## Computed maximum atomic spin moment and density of states near the Fermi level for films that contain ruthenium

The following table holds calculated maximum atomic spin moment and density of states near the Fermi level for 7 films that contain ruthenium. FLEUR MaX-R8.1 was used with WC for all of them. The atomic positions and cells had already been relaxed with PBEsol.

```
crystal         crystal structure                     film  max. spin moment of an atom (μB)  DOS within 0.2 eV of the Fermi level (states/eV per atom)
FeRu(111)                       –   8 Å, Ru at the surface                             0.061                                                       1.52
NiCu4Ru2(001)                   –   8 Å, Ru at the surface                             0.451                                                       1.34
FeCo2Ru(110)                    –   8 Å, Ru at the surface                             2.781                                                       0.98
Fe5Co3Ru2(110)                  –  10 Å, Ru at the surface                             2.761                                                       1.06
Co4Rh3Ru2(001)                  –  12 Å, Ru at the surface                             1.719                                                       1.48
FeCo4Ru(001)                    –   8 Å, Ru at the surface                             2.203                                                       1.16
FeRu2Sn(110)              Heusler                    6.5 Å                             2.957                                                       1.06
```

As a rule, a higher density of states near the Fermi level goes with a smaller maximum atomic spin moment in this table. Not every pair follows the trend. For Co4Rh3Ru2(001), the density of states near the Fermi level is 1.48 states/eV per atom and the maximum atomic spin moment is 1.719 μB. For NiCu4Ru2(001), they are 1.34 states/eV per atom and 0.451 μB. So Co4Rh3Ru2(001) has the higher density of states near the Fermi level but the larger maximum atomic spin moment.